The table below lists the work function and density of states near the Fermi level of 9 films that contain tungsten, as calculated with LDA in SIESTA. Prior to these calculations, PBEsol had been used to relax the crystal structures.

| crystal | crystal structure | film | work function (eV) | DOS within 0.2 eV of the Fermi level (states/eV per atom) |
|---|---|---|---|---|
| WP2(110) | C2/m | 5.8 Å | 4.990 | 0.52 |
| Ta2WMo2(010) | Fmmm | 9.1 Å | 4.569 | 0.80 |
| TaW(100) | – | 8 Å, Ta at the surface | 3.559 | 1.00 |
| Ta2W(100) | Fmmm | 8.1 Å | 3.542 | 0.96 |
| W2Mo(10-10) | CdI2 type | 7.7 Å | 4.193 | 0.90 |
| HfWCN(11-20) | P3m1 | 8.9 Å | 3.982 | 0.55 |
| WN(11-20) | WC type | 4.3 Å | 4.424 | 0.65 |
| HfWO4(100) | Cmmm | 10.1 Å | 5.119 | 0.44 |
| Nb2WMo2(10-11) | R-3m | 11.3 Å | 3.227 | 0.77 |

- The table showed a tendency for the density of states near the Fermi level to be lower in crystals where the work function was larger.
- One exception was Ta2WMo2(010), whose work function of 4.569 eV was larger than the 3.982 eV of HfWCN(11-20), while its density of states near the Fermi level, 0.80 states/eV per atom, was higher than that of HfWCN(11-20), 0.55 states/eV per atom.
- Another such case was found for TaW(100) and Nb2WMo2(10-11). Of the two, TaW(100) had the larger work function, at 3.559 eV compared with 3.227 eV for Nb2WMo2(10-11), but its density of states near the Fermi level was higher, at 1.00 states/eV per atom against 0.77 states/eV per atom.
- The work function ranged from 3.227 eV for Nb2WMo2(10-11) to 5.119 eV for HfWO4(100).